What we had here were 14 crystals of space group P6_3/mmc, and for each of them we calculated the shear modulus and elastic constant C11 with PET-MAD-S 1.6, using UPET.

```
crystal  shear modulus (GPa)  C11 (GPa)
HfNbN2                   130      391.1
HfV4C3                    32      277.1
AlW3C2                   122      369.5
NaIn2                     20       75.7
Zr4SiC3                  106      310.5
K2HgAs                     5       31.4
NaAuSe                    12      101.4
NaAuAs                    13      116.8
AlCuO2                    93      307.9
MoB2                     199      502.1
HfNb2C                    49      243.6
K2LiAs                    11       35.3
Zr2RuB                    62      197.0
BaAgAs                    33      108.3
```

For shear modulus, the range ran from 5 GPa for K2HgAs up to 199 GPa for MoB2. We saw shear modulus follow elastic constant C11 in the main, so that a higher elastic constant C11 usually went with a higher shear modulus. An exception we marked was HfV4C3. Its elastic constant C11 of 277.1 GPa was higher than the 197.0 GPa of Zr2RuB, but its shear modulus of 32 GPa came out lower than the 62 GPa of Zr2RuB. We grouped together the 4 crystals that contain arsenic. Their shear modulus averaged 16 GPa, while the other crystals averaged 82 GPa.